Nickel-doped crystals: density of states near the Fermi level and substitution energy

Below are the density of states near the Fermi level and substitution energy of 20 nickel-doped crystals. All values were calculated with PBE using Quantum ESPRESSO.

```
crystal    crystal structure                      defect  DOS within 0.4 eV of the Fermi level (states/eV per atom)  substitution energy (eV)
ZnBe4Pd                F-43m  Ni-doped, cell of 24 atoms                                                      0.182                    -0.577
Pt3IrSi4                  Pm  Ni-doped, cell of 32 atoms                                                      0.237                     0.551
Al3Pd2                 P-3m1  Ni-doped, cell of 30 atoms                                                      0.251                     0.537
Li2FeCoP2              P-4m2  Ni-doped, cell of 24 atoms                                                      0.307                     0.804
CoSi2               fluorite  Ni-doped, cell of 24 atoms                                                      0.320                     0.036
Al4Cu                 I4/mmm  Ni-doped, cell of 25 atoms                                                      0.328                    -0.899
CuAu                  P4/mmm  Ni-doped, cell of 32 atoms                                                      0.349                     0.236
SrFeCO2               P4/mmm  Ni-doped, cell of 30 atoms                                                      0.369                     1.262
AlCu6Ir               P4/mmm  Ni-doped, cell of 32 atoms                                                      0.373                    -0.181
PdPb2                 I4/mcm  Ni-doped, cell of 24 atoms                                                      0.512                     0.959
CaPd2            cubic Laves  Ni-doped, cell of 24 atoms                                                      0.552                     0.693
MnCoSb          half-Heusler  Ni-doped, cell of 24 atoms                                                      0.593                    -0.362
LiCuOs2O6                R32  Ni-doped, cell of 40 atoms                                                      0.649                     0.094
Mo                       bcc  Ni-doped, cell of 32 atoms                                                      0.727                     0.748
SrCo2As2              I4/mmm  Ni-doped, cell of 25 atoms                                                      0.739                    -0.118
Fe7Co                  Im-3m  Ni-doped, cell of 32 atoms                                                      0.773                     0.176
LaFeSi                P4/nmm  Ni-doped, cell of 24 atoms                                                      0.793                    -0.505
V3Co                   Pm-3n  Ni-doped, cell of 32 atoms                                                      1.047                     0.134
Ru                       fcc  Ni-doped, cell of 27 atoms                                                      1.075                     0.147
Ti3Ir                  Pm-3n  Ni-doped, cell of 32 atoms                                                      1.328                     1.556
```

None of the other crystals reaches the density of states near the Fermi level of Ni-doped Ti3Ir, which is 1.328 states/eV per atom, and none goes below that of Ni-doped ZnBe4Pd, which is 0.182 states/eV per atom. As far as this table goes, the density of states near the Fermi level and the substitution energy look unrelated. Compare Ni-doped SrFeCO2 and Ni-doped AlCu6Ir. Their density of states near the Fermi level values, 0.369 states/eV per atom and 0.373 states/eV per atom, are nearly equal, whereas their substitution energy values, 1.262 eV and -0.181 eV, are clearly apart. Averaged over the 3 crystals that contain aluminium, the density of states near the Fermi level is 0.317 states/eV per atom. The other crystals average 0.621 states/eV per atom.

The defect energies are for neutral defects, with atoms exchanged with the pure elements.